Calculations with optB88-vdW in VASP 6.6.1 gave the band gaps of 9 crystals of space group R3m that contain phosphorus. These values are collected in the table. The crystal structures were relaxed beforehand with PBEsol. The column of mean atomic mass is not output of the calculations. It is taken from the formula.

```
crystal    band gap (eV)  mean atomic mass (u)
AlInP2             1.421                 50.94
Al5As3P2           1.392                 42.16
KInPI              1.120                 77.95
NaInPI             0.803                 73.92
Ga5As3P2           0.741                 63.53
LiInPI             0.657                 69.91
In5As3P2           0.000                 86.08
InAgPI             0.000                 95.14
GaIn3As3P          0.000                 83.74
```

- In most pairs of crystals, the one with the higher mean atomic mass has the smaller band gap.
- KInPI is an exception. Its mean atomic mass is higher than that of Ga5As3P2, 77.95 u against 63.53 u. Yet its band gap is larger, 1.120 eV against 0.741 eV.
- The band gap falls steadily down the group: Al5As3P2 1.392 eV, Ga5As3P2 0.741 eV, In5As3P2 0.000 eV.